**Crystals that contain zinc: Poisson's ratio and shear modulus**

Below are calculated Poisson's ratio and shear modulus for 11 crystals that contain zinc. Method: Stillinger-Weber, program: LAMMPS 22 Jul 2025. The mean atomic mass column isn't a calculated result. It follows directly from the formula.

| crystal | Poisson's ratio | shear modulus (GPa) | mean atomic mass (u) |
|---|---|---|---|
| ZnHg2Te2Se (Imm2) | 0.3421 | 17 | 133.46 |
| ZnCd2HgTe4 (Cm) | 0.3184 | 19 | 125.15 |
| Zn4HgTe5 (I-4) | 0.3337 | 19 | 110.01 |
| Zn2CdTe3 (Cm) | 0.3179 | 22 | 104.33 |
| Zn2CdHg3Te3S3 (Cm) | 0.3309 | 24 | 110.33 |
| Zn2CdHg5Se4S4 (Amm2) | 0.3237 | 26 | 105.64 |
| ZnCd3HgSe5 (Cm) | 0.2842 | 28 | 99.81 |
| Zn3CdTe2Se2 (Cmm2) | 0.3054 | 29 | 90.21 |
| Zn7Se5S2 (R3m) | 0.3222 | 30 | 65.47 |
| Zn2TeSe (R3m) | 0.3163 | 33 | 84.33 |
| Zn2Cd3SeS4 (R3m) | 0.2772 | 38 | 67.52 |

The Poisson's ratio runs from 0.2772 for Zn2Cd3SeS4 up to 0.3421 for ZnHg2Te2Se. There is a rough inverse trend. A higher Poisson's ratio usually comes with a lower shear modulus. This does not hold for Zn2CdHg3Te3S3 and ZnCd2HgTe4, though: the Poisson's ratio of Zn2CdHg3Te3S3 is higher (0.3309 compared with 0.3184), yet its shear modulus is higher than that of ZnCd2HgTe4 (24 GPa compared with 19 GPa). For the 7 crystals that contain tellurium, the Poisson's ratio averages 0.3235. The others average 0.3018.